## Computed values: band gaps of crystals of space group R-3c

The table covers 10 crystals of space group R-3c. Its columns give the band gaps, computed with RPBE in VASP. The geometries come from an earlier relaxation with PBE. Mean atomic mass comes from the chemical formula alone. No calculation was needed for it.

```
crystal	band gap (eV)	mean atomic mass (u)
LaFeO3	0.0	48.6
LaCoO3	0.0	49.2
LaNiO3	0.0	49.1
LaMnO3	0.0	48.4
Ti2O3	0.0	28.7
LaRhO3	0.6	58.0
In2O3	1.1	55.5
LiNbO3	2.4	29.6
LiTaO3	3.3	47.2
YAlO3	5.1	32.8
```

These crystals show no clear relation between band gap and mean atomic mass. Split the table in two. The 5 crystals that contain lanthanum have a mean band gap of 0.1 eV. The others have a mean of 2.4 eV.